Lattice parameter c, formation energy and volume per atom of crystals of the WC type

This table holds calculated values of lattice parameter c, formation energy and volume per atom for 9 crystals of the WC type. The calculations used SCAN and were run in GPAW. The mean atomic mass is not a result of the calculations. It follows directly from the formula.

```json
[
  {"crystal": "NbP", "c (Å)": 3.3217, "formation energy (eV/atom)": -1.0687, "volume per atom (Å³)": 15.88, "mean atomic mass (u)": 61.94},
  {"crystal": "TaP", "c (Å)": 3.3041, "formation energy (eV/atom)": -0.9624, "volume per atom (Å³)": 15.58, "mean atomic mass (u)": 105.96},
  {"crystal": "MoP", "c (Å)": 3.1809, "formation energy (eV/atom)": -0.6575, "volume per atom (Å³)": 14.34, "mean atomic mass (u)": 63.46},
  {"crystal": "WP", "c (Å)": 3.1878, "formation energy (eV/atom)": -0.3163, "volume per atom (Å³)": 14.28, "mean atomic mass (u)": 107.41},
  {"crystal": "LiIr", "c (Å)": 4.3622, "formation energy (eV/atom)": -0.3052, "volume per atom (Å³)": 12.90, "mean atomic mass (u)": 99.58},
  {"crystal": "IrRu", "c (Å)": 4.2991, "formation energy (eV/atom)": -0.0372, "volume per atom (Å³)": 13.56, "mean atomic mass (u)": 146.64},
  {"crystal": "RhRu", "c (Å)": 4.2924, "formation energy (eV/atom)": 0.0369, "volume per atom (Å³)": 13.56, "mean atomic mass (u)": 101.99},
  {"crystal": "MgAl", "c (Å)": 4.8321, "formation energy (eV/atom)": 0.0401, "volume per atom (Å³)": 19.21, "mean atomic mass (u)": 25.64},
  {"crystal": "CuIr", "c (Å)": 4.2833, "formation energy (eV/atom)": 0.1318, "volume per atom (Å³)": 12.89, "mean atomic mass (u)": 127.88}
]
```

Crystals with a larger volume per atom mostly have a lower mean atomic mass. An exception appears between WP (volume per atom 14.28 Å³, mean atomic mass 107.41 u) and LiIr (volume per atom 12.90 Å³, mean atomic mass 99.58 u). The volume per atom is larger for WP, but its mean atomic mass is higher.